The table lists mean nearest-neighbour distance, density and formation energy for 20 crystals that contain niobium, calculated with PBE in VASP. Mean atomic mass: obtained from the formula, not computed.

```
crystal               mean nearest-neighbour distance (Å)  density (g/cm³)  mean atomic mass (u)  formation energy (eV/atom)
YNb (WC type)                                        3.21              6.4                  90.9                       0.479
Nb3V (Fm-3m)                                         2.81              8.0                  82.4                       0.044
NbSbTe8 (P4/m)                                       2.92              6.2                 123.5                      −0.120
TiNbAl10 (P312)                                      2.80              3.5                  34.2                      −0.198
Zr2NbMn8Al (P3m1)                                    2.50              7.6                  61.8                      −0.224
YNbV5Sn6 (Cmm2)                                      2.82              7.6                  88.4                      −0.234
Nb3Co2NiSi3 (P3m1)                                   2.39              6.6                  59.9                      −0.337
Ta2NbAl9 (Fmmm)                                      2.72              6.0                  58.1                      −0.358
NbV2B3 (P-3m1)                                       2.18              5.9                  37.9                      −0.461
NbMnP2 (P-3m1)                                       2.39              6.0                  52.4                      −0.750
Ta2Nb2CN3 (P4/mmm)                                   2.22             11.5                  75.2                      −0.871
Y4NbBi2SbSe14 (C2/m)                                 2.75              5.5                  95.2                      −0.877
TaNb5C2N4 (Cm)                                       2.10              8.5                  60.5                      −0.890
TiNb3S8 (C2/m)                                       2.41              4.0                  48.6                      −0.957
TaNb6P7 (P-6m2)                                      2.54              7.1                  68.2                      −1.010
Sr2TiNbS6 (P4/mmm)                                   2.58              3.8                  50.8                      −1.423
Zr3NbN4 (Imma)                                       2.25              7.4                  52.8                      −1.564
NaNbO2 (P3m1)                                        2.17              5.3                  37.0                      −1.687
Na2NbSbO6 (R3)                                       2.05              4.4                  35.7                      −2.060
Ba3ZrNbSnO9 (Amm2)                                   2.25              6.5                  57.3                      −2.752
```

Across the table, the formation energy ranges from −2.752 eV/atom for Ba3ZrNbSnO9 to 0.479 eV/atom for YNb. A higher formation energy mostly goes with a larger mean nearest-neighbour distance in this set. An exception is NbV2B3: its formation energy is higher than that of Sr2TiNbS6 (−0.461 eV/atom against −1.423 eV/atom), but its mean nearest-neighbour distance is smaller (2.18 Å against 2.58 Å). Splitting the table into the 3 crystals that contain oxygen and the rest gives a mean formation energy of −2.166 eV/atom for the first group and −0.574 eV/atom for the second.